The density, mean nearest-neighbour distance and formation energy shown here for 11 crystals that contain hafnium were obtained by calculation, with PBE as the method and VASP as the program. The mean atomic mass is not a calculated result. It follows directly from the formula.

```
crystal                density (g/cm³)  mean nearest-neighbour distance (Å)  formation energy (eV/atom)  mean atomic mass (u)
Zr3Hf2S10 (R-3m)                 5.191                                2.689                     -1.2507                 63.42
HfTiV2O8 (P2)                    5.273                                1.933                     -2.7854                 38.02
NaLaHf2O6 (Cmmm)                 7.529                                2.177                     -3.2652                 61.49
Ba2HfVO6 (P4/mmm)                7.241                                2.175                     -2.9859                 60.01
Hf3RuN2 (Cc)                    12.970                                2.167                     -0.9444                110.76
HfMnIn2Si2 (P-3m1)               7.753                                2.786                      0.2392                 86.54
HfPbO3 (P4mm)                    9.924                                2.155                     -2.5795                 86.74
BaSrHfTiO6 (P4_2/mmc)            6.683                                2.183                     -3.2347                 54.73
Hf2SiSnO8 (Immm)                 7.624                                1.924                     -2.7418                 52.65
Hf3BC2 (I4/mmm)                 12.131                                2.303                     -0.8026                 95.05
ZrHfFe2Si2 (P-62m)               8.191                                2.510                     -0.7138                 72.93
```

If we compare the mean atomic mass with the density, we find that the two rise together for the most part. Zr3Hf2S10 does not fit this tendency: its mean atomic mass is higher than that of Hf2SiSnO8 (63.42 u against 52.65 u), yet its density is lower (5.191 g/cm³ against 7.624 g/cm³).

In Zr3Hf2S10 the atoms are heavier than in Hf2SiSnO8, yet Zr3Hf2S10 is the less dense of the two. The larger volume per atom, 20.29 Å³ against 11.47 Å³, explains this fully, because density is the mean atomic mass over the volume per atom. Of all the crystals listed, Hf3RuN2 has the highest density (12.970 g/cm³) and Zr3Hf2S10 the lowest (5.191 g/cm³).